For each of 6 crystals that contain selenium, effective hole mass and band gap are given. These were obtained with PBEsol+D3(BJ), run in VASP. Structures were relaxed beforehand with PBE, not with the method used here.

```
crystal       structure  hole mass (mₑ)  band gap (eV)
Cs2Se5       P2_12_12_1           2.031          1.057
K2Se5        P2_12_12_1           1.451          0.949
Rb2Se5       P2_12_12_1           1.445          1.004
Mg6ZnSe7           R-3m           0.653          0.941
Zn7Te2Se2S3        Imm2           0.362          0.763
MgZnSe2            P3m1           0.329          1.438
```

The largest band gap is found for MgZnSe2 (1.438 eV), the smallest for Zn7Te2Se2S3 (0.763 eV). No consistent trend links the effective hole mass to the band gap across these crystals. For the series K2Se5 0.949 eV, Rb2Se5 1.004 eV, Cs2Se5 1.057 eV, one element is replaced by the next heavier member of its group each time. The band gap rises at every step.

Band gaps calculated with PBEsol+D3(BJ) are usually smaller than measured ones.